**Calculated effective hole mass and band gap for crystals of four elements**

The table lists 6 crystals of four elements. For each one it gives the effective hole mass and band gap. All values were calculated with PBEsol in the unnamed plane-wave code.

| crystal | structure | hole mass (mₑ) | band gap (eV) |
|---|---|---|---|
| Sc2TaNbO8 | I-4 | 1.6 | 3.40 |
| Sc3AlIn2N6 | P31m | 1.4 | 1.64 |
| MgCdTeS | Pmm2 | 0.4 | 1.08 |
| ZnHgPb2S4 | Cm | 1.1 | 0.59 |
| ZnSnPbSe4 | I-4 | 0.8 | 0.51 |
| Sc2TaVO8 | I-4 | 2.0 | 2.42 |

The effective hole mass is largest for Sc2TaVO8 (2.0 mₑ) and smallest for MgCdTeS (0.4 mₑ). As a rule, a larger effective hole mass comes with a larger band gap. There may be exceptions. Take ZnHgPb2S4 and MgCdTeS. The effective hole mass of ZnHgPb2S4 is larger (1.1 mₑ vs. 0.4 mₑ), but its band gap is smaller (0.59 eV vs. 1.08 eV). This goes against the trend. Of the crystals listed, 3 contain scandium. Their effective hole mass averages 1.7 mₑ, against 0.8 mₑ for the others.